Band gap and mean nearest-neighbour distance for a set of films with (0001) faces that contain oxygen

We calculated band gap and mean nearest-neighbour distance for 12 films with (0001) faces that contain oxygen. The method was LDA, and the program was CP2K.

```
crystal           crystal structure                     film  band gap (eV)  mean nearest-neighbour distance (Å)
La2O3(0001)                   P-3m1                   12.1 Å            4.0                               2.4049
Y2O3(0001)                     R-3c                    5.0 Å            2.2                               2.0784
MgSnO3(0001)                    R-3                    9.4 Å            3.1                               1.9845
Cu6Ag2SeO3(0001)                  –  12 Å, Se at the surface            0.9                               1.9214
Cu6Ag2SO3(0001)                   –   12 Å, S at the surface            1.0                               1.9090
Cu3AgO2(0001)                     –   12 Å, O at the surface            0.8                               1.8680
Ga2O3(0001)                    R-3c                    6.7 Å            3.1                               1.8588
ScAl5O9(0001)                     –  13 Å, Sc at the surface            2.5                               1.8397
Al5InO9(0001)                     –  13 Å, In at the surface            2.2                               1.8353
Al5GaO9(0001)                     –  13 Å, Ga at the surface            4.1                               1.8272
Al2O3(0001)                       –  13 Å, Al at the surface            5.3                               1.8082
AlCoO3(0001)                    R-3                    8.6 Å            1.3                               1.7975
```

In these data, the band gap does not follow the mean nearest-neighbour distance in any clear way. Consider Al5InO9(0001) and Al5GaO9(0001). Their mean nearest-neighbour distance is almost equal, at 1.8353 Å and 1.8272 Å. Their band gap is not, at 2.2 eV and 4.1 eV. La2O3(0001) has the largest mean nearest-neighbour distance in the table, at 2.4049 Å. AlCoO3(0001) has the smallest, at 1.7975 Å.